For 17 crystals of three elements, the band gap, bulk modulus, formation energy and transverse speed of sound given below were calculated with r2SCAN using VASP.

| crystal | structure | band gap (eV) | bulk modulus (GPa) | formation energy (eV/atom) | transverse speed of sound (km/s) |
|---|---|---|---|---|---|
| LaSbO3 | R3m | 3.95 | 52 | −2.599 | 1.7 |
| YScO3 | P6_3/mmc | 3.70 | 164 | −3.881 | 4.1 |
| Ba5Se4S | Immm | 2.40 | 40 | −2.394 | 2.2 |
| KTaO2 | P6_3/mmc | 1.51 | 163 | −2.313 | 3.5 |
| Cd6Se5S | R3 | 1.15 | 53 | −0.758 | 1.7 |
| Ga3As2N | Cmc2_1 | 1.12 | 100 | −0.396 | 3.3 |
| Sc4InN5 | Immm | 1.00 | 213 | −1.739 | 5.3 |
| In4AsP3 | P-43m | 0.78 | 65 | −0.372 | 2.6 |
| YScN2 | P4/mmm | 0.44 | 186 | −2.035 | 5.3 |
| In4SbP3 | P-43m | 0.34 | 61 | −0.294 | 2.5 |
| Ca3SnO | Pm-3m | 0.15 | 61 | −1.815 | 3.7 |
| Ba3SnO | Pm-3m | 0.00 | 41 | −1.643 | 2.2 |
| GaFeCo2 | Heusler | 0.00 | 202 | −0.279 | 3.4 |
| BaGeO3 | cubic perovskite | 0.00 | 169 | −2.358 | 4.2 |
| Co3PdSi4 | R3 | 0.00 | 224 | −0.390 | 3.6 |
| ZrTaC2 | P4/mmm | 0.00 | 282 | −0.902 | 4.5 |
| ZrTiC2 | P4/mmm | 0.00 | 238 | −0.951 | 5.5 |

The bulk modulus is highest for ZrTaC2, with 282 GPa, and lowest for Ba5Se4S, with 40 GPa. A higher bulk modulus tends to go with a higher transverse speed of sound, although not in every case. Take GaFeCo2 and YScO3. The bulk modulus of GaFeCo2 is higher, 202 GPa against 164 GPa, but its transverse speed of sound, 3.4 km/s, is lower than that of YScO3, 4.1 km/s.